## Effective hole mass and minimum direct gap across crystals of space group C2/m

For each of 9 crystals of space group C2/m, we calculated the effective hole mass and minimum direct gap with PBEsol, using SIESTA.

```
crystal,hole mass (mₑ),minimum direct gap (eV)
Al3BN4,0.865,3.194
Mg4ZnSe5,0.535,1.380
MgSn2Pb3Te6,0.123,0.598
Mg2CdHg3O6,1.656,1.484
GaAl3N4,0.657,2.887
Mg4ZnO5,1.206,3.803
YSc2InN4,0.517,1.240
Mg4ZnS5,0.631,2.142
Sc3GaN4,0.460,1.236
```

The largest effective hole mass in the table, 1.656 mₑ, is found for Mg2CdHg3O6. At the other end, MgSn2Pb3Te6 has the smallest effective hole mass, 0.123 mₑ. There is a general trend for the effective hole mass and the minimum direct gap to rise together, although it does not hold for every crystal. Compare Mg2CdHg3O6 and Al3BN4. The effective hole mass of Mg2CdHg3O6 (1.656 mₑ) is larger than that of Al3BN4 (0.865 mₑ), but the minimum direct gap of Mg2CdHg3O6 (1.484 eV) is smaller than that of Al3BN4 (3.194 eV). The effective hole mass falls without a break along Mg4ZnO5 1.206 mₑ, Mg4ZnS5 0.631 mₑ, Mg4ZnSe5 0.535 mₑ, where one element is replaced by the one below it in the periodic table.